## Computed ionisation energy, surface energy and electron affinity for films with (001) faces

Table 1 lists the ionisation energy, surface energy and electron affinity of 13 films with (001) faces, calculated at the r2SCAN level with GPAW 26.7.0.

| crystal | crystal structure | film | ionisation energy (eV) | surface energy (J/m²) | electron affinity (eV) |
|---|---|---|---|---|---|
| CsI3(001) | Pnma | 5.0 Å | 6.323 | 0.088 | 4.00 |
| InCl(001) | Cmcm | 11.3 Å | 5.214 | 0.145 | 3.23 |
| LiBr(001) | rock salt | 13.8 Å | 6.933 | 0.160 | 1.21 |
| InI(001) | Cmcm | 7.0 Å | 5.475 | 0.168 | 3.28 |
| SnS2(001) | Fd-3m | 10.4 Å | 6.210 | 0.392 | 4.99 |
| NaSbO2(001) | C2/c | 10.9 Å | 4.934 | 0.452 | 2.89 |
| SrS(001) | rock salt | 12.0 Å | 4.758 | 0.457 | 1.76 |
| CsGaS2(001) | C2/c | 8.3 Å | 5.548 | 0.461 | 2.36 |
| YAsO4(001) | I4_1/a | 11.1 Å | 7.690 | 0.917 | 3.07 |
| Y2HfO5(001) | Cmcm | 5.4 Å | 4.153 | 1.507 | 1.15 |
| SiO2(001) | P4_12_12 | 8.9 Å | 8.344 | 2.170 | 3.95 |
| HfO2(001) | rutile | 8.0 Å | 5.438 | 2.313 | 1.66 |
| SiGeO4(001) | P-42_1m | 16.7 Å | 6.637 | 2.782 | 5.00 |

At 2.782 J/m², the surface energy of SiGeO4(001) is the highest in the table. That of CsI3(001), 0.088 J/m², is the lowest. Within this set, the ionisation energy shows no evident dependence on the surface energy. A mean surface energy of 1.690 J/m² is found for the 6 crystals that contain oxygen, and one of 0.267 J/m² for all others.